Computed values of density and volume per atom for crystals that contain tungsten

For this report, the density and volume per atom of 19 crystals that contain tungsten were calculated with PET-OMat-S using UPET, and the results are collected in the following table.

| crystal | structure | density (g/cm³) | volume per atom (Å³) |
|---|---|---|---|
| TiWO4 | Imm2 | 4.33 | 18.91 |
| PtWO4 | P2/c | 9.91 | 12.38 |
| Al4Ni2W3 | C222 | 9.96 | 14.39 |
| TiAl2Co2W | Imm2 | 8.38 | 13.33 |
| VW2N3 | R32 | 12.98 | 9.82 |
| WAs | I4_1md | 13.01 | 16.52 |
| W3MoN4 | Pmn2_1 | 14.17 | 10.31 |
| W3Mo | Cmmm | 16.72 | 16.08 |
| WMo5 | P2/m | 11.58 | 15.85 |
| Sr2CdWO6 | Pmmn | 6.42 | 14.67 |
| W2Si3Ge | Imma | 10.30 | 14.09 |
| AgW | CsCl type | 14.59 | 16.60 |
| HfWC2 | R-3m | 14.12 | 11.36 |
| VWC2 | Pmm2 | 10.85 | 9.90 |
| Ag4WMoO8 | F-43m | 6.56 | 15.17 |
| MgCdWGeO6 | R3 | 6.27 | 12.96 |
| TiV2WO10 | Pmn2_1 | 3.61 | 16.21 |
| TaNbW2S8 | Cmmm | 6.32 | 19.65 |
| VWN2 | Pmn2_1 | 9.54 | 11.44 |

For these crystals, the density and the volume per atom vary without any clear connection to each other. The density of a crystal is its mean atomic mass divided by its volume per atom. With the mass in u and the volume in Å³, multiplying the result by 1.6605 gives the density in g/cm³. With a density of 12.98 g/cm³, VW2N3 is very close to WAs at 13.01 g/cm³, yet the volume per atom of VW2N3 is 9.82 Å³ compared with 16.52 Å³ for WAs. The density ranges from 3.61 g/cm³ for TiV2WO10, which has the lowest density, up to 16.72 g/cm³ for W3Mo, which has the highest density. Taking only the 6 crystals that contain oxygen, the mean density is 6.18 g/cm³, while for the remaining crystals it is 11.73 g/cm³.